### Maximum atomic spin moment and band gap on the k-point mesh of crystals that contain boron: Calculated Values

The table lists the maximum atomic spin moment and band gap on the k-point mesh of 16 crystals that contain boron, calculated with r2SCAN in VASP 6.6.1. Structures come from a prior relaxation with PBE+U. Zero stands for any gap under 0.1 eV. The mean atomic mass comes from the chemical formula, not from the calculations.

| crystal | mean atomic mass (u) | max. spin moment of an atom (μB) | gap on the k-point mesh (eV) |
|---|---|---|---|
| Ba3Cr3B2O12 (P-62m) | 39.1 | 2.2 | 0.0 |
| MnNi3B2O8 (Pmc2_1) | 27.2 | 3.2 | 0.0 |
| CaMnB3O7 (Cmme) | 20.0 | 3.8 | 0.5 |
| BaVBO4 (Pnma) | 37.6 | 1.9 | 0.0 |
| CsCoB3F12 (Cm) | 26.6 | 2.8 | 2.0 |
| CaNiB3O7 (Cmme) | 20.3 | 0.9 | 0.2 |
| LiVBO4 (Pnma) | 19.0 | 1.1 | 1.7 |
| Fe4B3SbO10 (Cm) | 29.9 | 3.7 | 0.8 |
| Ba2MnB2O6 (R-3m) | 40.7 | 4.6 | 3.5 |
| Sr2FeB6O12 (P-1) | 23.2 | 3.7 | 1.2 |
| CoRhBO4 (Pnma) | 33.8 | 2.7 | 1.0 |
| BaCrB2O6 (R-3) | 30.7 | 2.4 | 0.0 |
| SrVBO5 (P3_121) | 28.7 | 0.0 | 2.4 |
| MnCo3B4O12 (R-3) | 23.3 | 3.0 | 0.0 |
| CsFeBO3 (P2_12_12_1) | 41.3 | 3.6 | 1.0 |
| Na3CoB3O7 (P-1) | 19.5 | 2.7 | 1.6 |

The mean atomic mass does not follow the band gap on the k-point mesh in any clear way here.